Point defects in crystals that contain oxygen: maximum gap near the Fermi level and maximum atomic spin moment

Using GPAW with PBEsol, the maximum gap near the Fermi level and maximum atomic spin moment of 6 point defects in crystals that contain oxygen were calculated, and they are listed in the following table.

| crystal | crystal structure | defect | max. gap near the Fermi level (eV) | max. spin moment of an atom (μB) |
|---|---|---|---|---|
| In2CdO4 | spinel | Cd-on-In antisite, cell of 28 atoms | 0.484 | 0.099 |
| Ni2SiO4 | spinel | Sn-doped, cell of 28 atoms | 0.353 | 1.580 |
| Sn3PbO8 | Cmmm | Sn vacancy (site 1 of 2), cell of 23 atoms | 0.411 | 0.394 |
| NbNO | P2_1/c | 12.5% C | 0.931 | 0.133 |
| Ti3Ag2P6TeO24 | R3 | P vacancy (site 2 of 2), cell of 35 atoms | 1.142 | 0.356 |
| BaSb2O6 | P-31m | Sb vacancy, cell of 26 atoms | 2.270 | 0.414 |

Among these crystals, the maximum atomic spin moment is largest for Sn-doped Ni2SiO4 (1.580 μB) and smallest for the Cd-on-In antisite in In2CdO4 (0.099 μB). The maximum gap near the Fermi level does not follow the maximum atomic spin moment in any clear way for these crystals.